### Crystals that contain phosphorus, with calculated band gaps

Values of band gaps for 13 crystals that contain phosphorus. They were calculated in FLEUR MaX-R8.1 with PBE. Structures were relaxed with LDA before these calculations. Unlike the other columns, the mean atomic mass is derived from the formula.

```
crystal,structure,band gap (eV),mean atomic mass (u)
GaP,R-3m,0.76,50.35
CeRu4P12,Im-3,0.19,53.89
Ga4AsP3,P-4m2,1.38,55.84
Ga4AsP3,Amm2,1.34,55.84
GaIn2P3,Imm2,1.04,65.38
PdAsP,Cc,0.50,70.77
Ga2SbP,Cm,0.00,73.05
AlInSbP,Pm,0.24,73.63
LuZn3As2P,P-6m2,0.79,78.85
TaNbP2,Imm2,0.00,83.95
In2SbP,Cm,0.00,95.59
In2SbP,P-4m2,0.00,95.59
Hf2PC,R-3m,0.00,99.99
```

The 4 crystals that contain arsenic have a mean band gap of 1.00 eV. The others have a mean band gap of 0.25 eV. Mean atomic mass and band gap tend to move in opposite directions. Where the mean atomic mass is higher, the band gap is mostly smaller. Compare LuZn3As2P with CeRu4P12. LuZn3As2P has the higher mean atomic mass (78.85 u against 53.89 u), but its band gap is larger (0.79 eV against 0.19 eV). With PBE, calculated band gaps tend to be smaller than measured.